### Films with (10-10) faces that contain tellurium compared by band gap and electron affinity

The table lists the band gap and electron affinity of 11 films with (10-10) faces that contain tellurium, calculated with HSE06@PBE in GPAW. Before these calculations, the structures were relaxed with PBE.

| crystal | crystal structure | film | band gap (eV) | electron affinity (eV) |
|---|---|---|---|---|
| MgTe(10-10) | wurtzite | 16.0 Å | 3.2 | 3.1 |
| CdTe(10-10) | wurtzite | 12.1 Å | 1.8 | 3.9 |
| BeTe(10-10) | wurtzite | 13.8 Å | 2.8 | 2.8 |
| HgTe(10-10) | P3_221 | 13.7 Å | 1.3 | 3.9 |
| ZnTe(10-10) | – | 11 Å, Te at the surface | 2.4 | 3.3 |
| Pb3Te2Se(10-10) | P-3m1 | 15.8 Å | 1.1 | 3.9 |
| Mg3Te2S(10-10) | – | 12 Å, S at the surface | 3.1 | 3.1 |
| Zn3Te2S(10-10) | – | 11 Å, S at the surface | 2.1 | 3.9 |
| Mg6Te2SeS3(10-10) | P31m | 12.8 Å | 3.3 | 3.2 |
| Zn4TeS3(10-10) | – | 13 Å, Te at the surface | 1.5 | 3.4 |
| Zn3TeS2(10-10) | – | 10 Å, Te at the surface | 1.6 | 3.3 |

Crystals with a larger electron affinity mostly have a smaller band gap. The tendency does not hold for Mg6Te2SeS3(10-10) and BeTe(10-10). Although Mg6Te2SeS3(10-10) has the larger electron affinity of the two (3.2 eV, 2.8 eV), its band gap of 3.3 eV is larger than the 2.8 eV of BeTe(10-10). The extremes of band gap are Mg6Te2SeS3(10-10) with 3.3 eV and Pb3Te2Se(10-10) with 1.1 eV. Crystals that contain magnesium (3 of them) have an average band gap of 3.2 eV, and the others one of 1.8 eV.